The width of the top valence band and lattice parameter a of crystals of the 2H-MoS2 type

This table contains the width of the top valence band and lattice parameter a of 6 crystals of the 2H-MoS2 type. All values were obtained from calculations with PBE+D3(BJ) in the unnamed plane-wave code.

```
crystal  top valence band width (eV)  a (Å)
MoS2                            1.69  3.149
WS2                             1.88  3.154
PbI2                            0.64  4.398
MoSe2                           1.39  3.277
MoTe2                           1.03  3.497
WSe2                            1.52  3.279
```

Of the crystals in the table, PbI2 has the largest lattice parameter a (4.398 Å) and MoS2 the smallest (3.149 Å). Crystals with a larger width of the top valence band tend to have a smaller lattice parameter a, although the relation is not strict.

Compared with MoS2, WS2 has the larger width of the top valence band (1.88 eV against 1.69 eV) and nevertheless the larger lattice parameter a (3.154 Å against 3.149 Å), contrary to the tendency. As one element is replaced by its heavier group neighbours (MoS2 3.149 Å, MoSe2 3.277 Å, MoTe2 3.497 Å), the lattice parameter a grows steadily.